Calculated linear thermal expansion coefficient at 300 K, elastic constant C12 and Young's modulus for crystals of two elements

We calculate the linear thermal expansion coefficient at 300 K, elastic constant C12 and Young's modulus of 8 crystals of two elements with PBEsol, using Quantum ESPRESSO, and collect the results below.

| crystal | structure | linear thermal expansion at 300 K (×10⁻⁶/K) | C12 (GPa) | Young's modulus (GPa) |
|---|---|---|---|---|
| Rb2O | antifluorite | 38.89 | 9.26 | 26.62 |
| SrSi2 | I4_1/amd | 14.07 | 41.88 | 100.65 |
| AuSn | NiAs type | 13.86 | 83.71 | 65.39 |
| NiCu | P4/mmm | 11.73 | 107.61 | 198.65 |
| YP | rock salt | 8.90 | 27.23 | 151.93 |
| Ta3Sb | Pm-3n | 6.99 | 112.60 | 239.76 |
| IrRu | P4/mmm | 6.38 | 133.28 | 609.37 |
| BeS | zinc blende | 5.76 | 65.71 | 161.78 |

IrRu tops the table in elastic constant C12 with 133.28 GPa. Rb2O sits at the bottom with 9.26 GPa. A higher elastic constant C12 usually goes with a higher Young's modulus in this set. AuSn and YP go the other way. AuSn has the higher elastic constant C12, 83.71 GPa against 27.23 GPa, and still its Young's modulus is lower, 65.39 GPa against 151.93 GPa.